MACE calculations with MACE-MPA-0 give the elastic constant C13, elastic constant C44 and Young's modulus of the 11 crystals of space group P4/mmm that contain silicon listed here.

\begin{tabular}{lrrr}
\hline
crystal & C13 (GPa) & C44 (GPa) & Young's modulus (GPa) \\
\hline
CoWSi2Ge2 & 101.1 & 84.16 & 231.13 \\
Ru2SiGe & 193.6 & 74.92 & 263.42 \\
Hf2Co4SiGe & 141.8 & 74.77 & 190.36 \\
ZnPt5Si & 149.5 & 64.16 & 176.99 \\
Ni3RuSi8 & 154.0 & 58.77 & 113.10 \\
NiIrSi4 & 148.1 & 44.81 & 111.79 \\
NbWSiC & 31.3 & 36.64 & 211.25 \\
ZrVSiC & 29.4 & 30.38 & 164.53 \\
TiVSi2 & 15.8 & 15.42 & 121.97 \\
ZnSiBi2 & 47.0 & 6.07 & 18.84 \\
ZrSiN2 & 151.8 & 4.61 & 137.19 \\
\hline
\end{tabular}

Crystals with a higher elastic constant C44 mostly have a higher Young's modulus as well. Ni3RuSi8 and ZrVSiC run against this trend. The elastic constant C44 of Ni3RuSi8 is higher (58.77 GPa against 30.38 GPa), but its Young's modulus is lower (113.10 GPa against 164.53 GPa). A further exception is NiIrSi4: its elastic constant C44 is higher than that of ZrSiN2 (44.81 GPa vs. 4.61 GPa), yet its Young's modulus is lower (111.79 GPa vs. 137.19 GPa). Averaged over the 3 crystals that contain germanium, the Young's modulus is 228.30 GPa. The remaining crystals average 131.96 GPa. The Young's modulus is highest for Ru2SiGe, at 263.42 GPa, and lowest for ZnSiBi2, at 18.84 GPa.

Calculations of this kind cannot confirm that every crystal here can be made. Some exist only on paper.